### Change in volume per atom and substitution energy across point defects in crystals that contain lanthanum

The table below holds calculated values of change in volume per atom and substitution energy for 14 point defects in crystals that contain lanthanum. All of them come from SevenNet-0 runs in SevenNet.

| crystal | crystal structure | defect | change in volume (%) | substitution energy (eV) |
|---|---|---|---|---|
| SrLaGaO4 | I4mm | Si-doped, cell of 35 atoms | -1.588 | -1.691 |
| LaTa3O9 | C2/m | N-doped, cell of 26 atoms | 0.802 | 4.863 |
| LaSc2RuO6 | R3 | Al-doped, cell of 40 atoms | -1.101 | -5.646 |
| SrLaAlO4 | I4mm | N-doped, cell of 35 atoms | 0.658 | 5.133 |
| LaAlO3 | I4/mcm | Pb-doped, cell of 40 atoms | 4.918 | 8.416 |
| LaMnSi2 | Cmcm | Gd-doped, −1% biaxial strain in the (010) plane, cell of 32 atoms | -0.763 | -0.110 |
| LaC2 | I4/mmm | N-doped, cell of 24 atoms | -0.719 | -1.325 |
| LaRu4P12 | Im-3 | Ir-doped, cell of 34 atoms | 0.325 | -0.229 |
| LaO | rock salt | F-doped, cell of 32 atoms | 0.180 | 0.745 |
| LaCuSO | P4/nmm | Cl-doped, cell of 32 atoms | 2.437 | -0.360 |
| LaNiBN | P4/nmm | Zn-doped, cell of 32 atoms | 0.697 | 0.507 |
| La2O3 | Ia-3 | Ba-doped, cell of 40 atoms | 1.246 | 3.305 |
| LaYGeO5 | Pc | F-doped, cell of 32 atoms | 0.624 | 0.172 |
| LaCu2Si2 | I4/mmm | Ge-doped, cell of 25 atoms | 0.686 | 0.053 |

Si-doped SrLaGaO4 shows the smallest change in volume per atom, -1.588 %, and Pb-doped LaAlO3 the largest, 4.918 %. Crystals with a larger change in volume per atom mostly have a higher substitution energy as well. Compare Cl-doped LaCuSO with F-doped LaO: Cl-doped LaCuSO has the larger change in volume per atom (2.437 % versus 0.180 %) but the lower substitution energy (-0.360 eV versus 0.745 eV). All defects here are neutral. Their energies assume that atoms are exchanged with the pure elements.